Calculations with r2SCAN+rVV10 in VASP 6.6.1 provided the band gap, mean nearest-neighbour distance and energy above the bulk of the 9 sheets that contain phosphorus collected in the following table.

<table>
<tr><th>crystal</th><th>form</th><th>band gap (eV)</th><th>mean nearest-neighbour distance (Å)</th><th>energy above the bulk (J/m²)</th></tr>
<tr><td>MgSnP2S6</td><td>2 layers</td><td>1.976</td><td>2.18</td><td>0.245</td></tr>
<tr><td>AgBiP2Se6</td><td>2 layers</td><td>1.772</td><td>2.33</td><td>0.277</td></tr>
<tr><td>SnPS3</td><td>3 layers</td><td>1.747</td><td>2.20</td><td>0.247</td></tr>
<tr><td>CrPS4</td><td>2 layers</td><td>1.339</td><td>2.10</td><td>0.299</td></tr>
<tr><td>PbPTe3</td><td>single layer</td><td>1.337</td><td>2.58</td><td>0.242</td></tr>
<tr><td>MnPS3</td><td>2 layers</td><td>0.813</td><td>2.14</td><td>0.274</td></tr>
<tr><td>BP</td><td>3 layers</td><td>0.415</td><td>1.85</td><td>0.345</td></tr>
<tr><td>FeCoPI</td><td>2 layers</td><td>0.000</td><td>2.23</td><td>0.621</td></tr>
<tr><td>MoPI</td><td>single layer</td><td>0.000</td><td>2.56</td><td>0.850</td></tr>
</table>

Among the crystals in the table, PbPTe3 has the largest mean nearest-neighbour distance, at 2.58 Å, and BP has the smallest mean nearest-neighbour distance, at 1.85 Å. The energy above the bulk does not follow the mean nearest-neighbour distance in any recognizable way across the crystals listed. Although the mean nearest-neighbour distance of PbPTe3 (2.58 Å) is close to that of MoPI (2.56 Å), the two crystals differ markedly in energy above the bulk: 0.242 J/m² against 0.850 J/m².